Volume per atom and density of crystals of space group Pmm2

The 10 crystals of space group Pmm2 in the table are listed with their volume per atom and density. These were obtained from calculations with LDA in CP2K. The column of mean atomic mass is derived from the formula and is not a result of the calculations.

| crystal | mean atomic mass (u) | volume per atom (Å³) | density (g/cm³) |
|---|---|---|---|
| TiSnPb2O6 | 67.7 | 12.7 | 8.829 |
| ZrSnPb2O6 | 72.0 | 13.6 | 8.768 |
| Mo3SnTe8 | 118.9 | 26.4 | 7.470 |
| In4As3N | 87.3 | 23.9 | 6.059 |
| In4SbAs3 | 100.7 | 29.1 | 5.751 |
| Ga4As2PN | 59.2 | 20.8 | 4.716 |
| Ga6AsP5 | 54.0 | 20.1 | 4.461 |
| ZrTiN2Cl2 | 39.7 | 17.1 | 3.853 |
| B4As2PN | 29.8 | 14.6 | 3.377 |
| Al4As2PN | 37.8 | 19.9 | 3.150 |

In the table, TiSnPb2O6 has the highest density, at 8.829 g/cm³, and Al4As2PN has the lowest density, at 3.150 g/cm³. A higher mean atomic mass generally goes with a higher density.

In4SbAs3 and TiSnPb2O6 run against this tendency. In4SbAs3 has the higher mean atomic mass, 100.7 u against 67.7 u, but its density, 5.751 g/cm³, is lower than the 8.829 g/cm³ of TiSnPb2O6. Density equals mean atomic mass over volume per atom. For In4SbAs3 the mean atomic mass is larger than for TiSnPb2O6, but the volume per atom is also larger, 29.1 Å³ against 12.7 Å³, and by a greater factor. Hence In4SbAs3 is the less dense crystal. Of the crystals in the table, 3 contain tin. Their mean density is 8.356 g/cm³, against 4.481 g/cm³ for the remaining ones.